# Crystals of space group Fm-3m, calculated volume per atom, bulk modulus and density

Below are volume per atom, bulk modulus and density of 20 crystals of space group Fm-3m, all computed with PBEsol in VASP 6.6.1.

| crystal | volume per atom (Å³) | bulk modulus (GPa) | density (g/cm³) |
|---|---|---|---|
| Rb2WCl6 | 26.485 | 15 | 4.0 |
| Rb2NaYCl6 | 29.476 | 21 | 2.8 |
| Cs2VPbBr6 | 33.852 | 28 | 4.9 |
| Cs2CdPbF6 | 19.926 | 54 | 5.8 |
| Ca6GeSnO2 | 21.144 | 62 | 3.6 |
| YCd3 | 21.941 | 69 | 8.1 |
| Ba2AgIO6 | 14.912 | 103 | 6.7 |
| Ba2MnTeO6 | 13.618 | 133 | 6.7 |
| SrCaSn2O6 | 13.226 | 159 | 5.8 |
| Ba2ZrHfO6 | 14.442 | 168 | 7.4 |
| Sr2HfTiO6 | 12.741 | 181 | 6.5 |
| BaSrNb2O6 | 13.242 | 188 | 6.4 |
| CsLiTa2O6 | 13.011 | 201 | 7.6 |
| Ta3V | 16.583 | 203 | 14.9 |
| KLiTa2O6 | 12.438 | 207 | 6.7 |
| Ta3Mo | 16.975 | 226 | 15.6 |
| Cr3Si | 11.213 | 233 | 6.8 |
| VMo3 | 14.719 | 263 | 9.6 |
| AuPt7 | 15.231 | 274 | 21.3 |
| Cr3Mo | 12.238 | 277 | 8.5 |

As bulk modulus rises, density mostly rises too. Against this tendency, the bulk modulus of BaSrNb2O6 exceeds that of YCd3 (188 GPa against 69 GPa), while its density is lower: 6.4 g/cm³ against 8.1 g/cm³. The tendency also fails for KLiTa2O6 and Ba2ZrHfO6. Although the bulk modulus of KLiTa2O6 is higher (207 GPa against 168 GPa), its density is lower (6.7 g/cm³ against 7.4 g/cm³). The bulk modulus of AuPt7 (274 GPa) is close to that of Cr3Mo (277 GPa). Their densities, 21.3 g/cm³ and 8.5 g/cm³, are not.